# Computed net spin moment per atom and mean nearest-neighbour distance across films that contain manganese

For 10 films that contain manganese, the net spin moment per atom and mean nearest-neighbour distance were calculated with PBE using VASP, and the results are given below.

| crystal | crystal structure | film | net moment per atom (μB) | mean nearest-neighbour distance (Å) |
|---|---|---|---|---|
| NbMnP(010) | Pnma | 5.4 Å | 0.8 | 2.413 |
| MnFeNi2(110) | P4/mmm | 3.7 Å | 2.1 | 2.436 |
| MnBi(10-10) | NiAs type | 3.7 Å | 1.8 | 2.810 |
| Mn2FeSn(100) | Ama2 | 8.6 Å | 2.2 | 2.582 |
| Mn2As(001) | P4/nmm | 12.6 Å | 1.8 | 2.474 |
| V3Mn3S2O10(100) | – | 10 Å, S at the surface | 0.7 | 1.921 |
| MgMn2Ir(100) | Ama2 | 6.7 Å | 2.1 | 2.670 |
| CaMnBi2(100) | P4/nmm | 6.8 Å | 0.6 | 2.983 |
| MnPtSb(110) | half-Heusler | 6.6 Å | 1.3 | 2.638 |
| MnB(001) | Pnma | 8.2 Å | 0.8 | 1.935 |

Of all entries, Mn2FeSn(100) has the largest net spin moment per atom, 2.2 μB, and CaMnBi2(100) the smallest, 0.6 μB. The data give no sign of a clear connection between mean nearest-neighbour distance and net spin moment per atom.